**Crystals that contain cobalt compared by density, shear modulus and transverse speed of sound**

The table collects calculated density, shear modulus and transverse speed of sound for 13 crystals that contain cobalt. The method was MACE-MPA-0, and the program MACE 0.3.16.

| crystal | structure | density (g/cm³) | shear modulus (GPa) | transverse speed of sound (km/s) |
|---|---|---|---|---|
| NbCo2MoSi2 | Pmn2_1 | 7.777 | 116 | 3.864 |
| Al5CoNi4 | Cmmm | 5.966 | 76 | 3.578 |
| Co4W4B2AsP | Pm | 13.355 | 124 | 3.041 |
| CoIrSi2 | Pmc2_1 | 9.799 | 86 | 2.963 |
| TaAlCoRh | P4mm | 11.046 | 85 | 2.774 |
| HfCoNi2Si4 | Pm | 7.348 | 55 | 2.745 |
| Fe2CoPt | Cmmm | 11.692 | 82 | 2.647 |
| Co2NiCu3Ir2 | P2 | 12.583 | 81 | 2.543 |
| Ga6CoIr | Pmn2_1 | 8.269 | 51 | 2.472 |
| Fe2CoPt | Pmmm | 11.740 | 69 | 2.431 |
| CoCuAgRh | P1 | 9.897 | 47 | 2.189 |
| Ta2NbCo2Cu | I4/mmm | 12.174 | 50 | 2.036 |
| ZnCoTe2 | P-4m2 | 5.830 | 20 | 1.864 |

On the whole, the transverse speed of sound is higher where the shear modulus is higher, though the tendency is not without exceptions. Compare TaAlCoRh with Al5CoNi4. The shear modulus of TaAlCoRh is 85 GPa, that of Al5CoNi4 76 GPa, and yet the transverse speed of sound of TaAlCoRh (2.774 km/s) is lower than that of Al5CoNi4 (3.578 km/s). The comparison of Co2NiCu3Ir2 with HfCoNi2Si4 provides a further case. For Co2NiCu3Ir2 the shear modulus is 81 GPa, which is higher than the 55 GPa found for HfCoNi2Si4, and yet the transverse speed of sound of Co2NiCu3Ir2, at 2.543 km/s, is lower than that of HfCoNi2Si4, at 2.745 km/s. The highest shear modulus in the table belongs to Co4W4B2AsP, at 124 GPa, and the lowest to ZnCoTe2, at 20 GPa. The calculations leave open whether each of these crystals can be made, and some of them have so far existed only on paper.